Volume per atom and density of crystals that contain titanium

Below you'll find volume per atom and density of 11 crystals that contain titanium, as calculated with PET-OMat-S+D3(BJ) in UPET 0.3.1. Unlike the other columns, the mean atomic mass follows from the formula alone.

```
crystal	mean atomic mass (u)	volume per atom (Å³)	density (g/cm³)
ZrHfTi2O8 (Imm2)	41.1	11.599	5.887
TiFe2Sn (Heusler)	69.6	13.330	8.666
BaSrTi2O6 (Amm2)	41.7	12.549	5.514
Li2TiPbO4 (I-4m2)	41.6	12.380	5.582
TiSiC2 (R3m)	25.0	11.640	3.565
Ba3ZrTi2O9 (Cmmm)	49.5	13.550	6.070
Ca2TiSnO6 (I4/m)	34.3	11.996	4.744
TiO2 (fluorite)	26.6	9.250	4.779
HfTiCl8 (P2)	51.0	26.172	3.236
TiPtSi (Pnma)	90.3	14.419	10.404
TiSn2S6 (P-3m1)	53.1	21.353	4.127
```

By and large, the mean atomic mass is higher for crystals whose volume per atom is larger. HfTiCl8 goes against this: its volume per atom is larger than that of TiFe2Sn (26.172 Å³ against 13.330 Å³), yet its mean atomic mass is lower, 51.0 u against 69.6 u. For TiO2 the volume per atom is 9.250 Å³, the smallest in the set, whereas HfTiCl8 reaches 26.172 Å³, the largest. For the 6 entries that contain oxygen, the mean volume per atom comes to 11.887 Å³. The remaining crystals average 17.383 Å³.